Computed volume per atom, density of states near the Fermi level and formation energy of selected crystals of space group P6_3/mmc that contain carbon

For 12 crystals of space group P6_3/mmc that contain carbon, the volume per atom, density of states near the Fermi level and formation energy were calculated with GPAW at the PBE level. The results are given in the table.

<table>
<tr><th>crystal</th><th>volume per atom (Å³)</th><th>DOS within 0.2 eV of the Fermi level (states/eV per atom)</th><th>formation energy (eV/atom)</th></tr>
<tr><td>Ti2GeC</td><td>13.439</td><td>0.4</td><td>-0.85</td></tr>
<tr><td>Hf2SnC</td><td>17.571</td><td>0.4</td><td>-0.79</td></tr>
<tr><td>Ti2InC</td><td>15.159</td><td>0.3</td><td>-0.72</td></tr>
<tr><td>Hf2PbC</td><td>18.229</td><td>0.4</td><td>-0.66</td></tr>
<tr><td>Nb2GaC</td><td>14.555</td><td>0.4</td><td>-0.61</td></tr>
<tr><td>Nb2AlC</td><td>14.614</td><td>0.4</td><td>-0.60</td></tr>
<tr><td>NbC</td><td>13.151</td><td>0.5</td><td>-0.49</td></tr>
<tr><td>Ta2InC</td><td>15.763</td><td>0.4</td><td>-0.42</td></tr>
<tr><td>Nb2RuC</td><td>13.883</td><td>0.6</td><td>-0.39</td></tr>
<tr><td>ZrNb2C</td><td>16.410</td><td>1.1</td><td>-0.34</td></tr>
<tr><td>GaMo2C</td><td>13.399</td><td>0.6</td><td>-0.18</td></tr>
<tr><td>Ru2C3</td><td>9.319</td><td>0.6</td><td>0.52</td></tr>
</table>

The extremes of the formation energy are given by Ru2C3 with 0.52 eV/atom at the upper end and by Ti2GeC with -0.85 eV/atom at the lower end. A higher formation energy is, in most cases, accompanied by a higher density of states near the Fermi level. Ti2InC goes against this: its formation energy is higher than that of Ti2GeC (-0.72 eV/atom against -0.85 eV/atom), yet its density of states near the Fermi level is lower (0.3 states/eV per atom against 0.4 states/eV per atom). An exception is likewise recorded for Ru2C3 relative to ZrNb2C. The higher formation energy belongs to Ru2C3, at 0.52 eV/atom against -0.34 eV/atom, yet a density of states near the Fermi level of 0.6 states/eV per atom is obtained for Ru2C3, which is lower than the 1.1 states/eV per atom of ZrNb2C.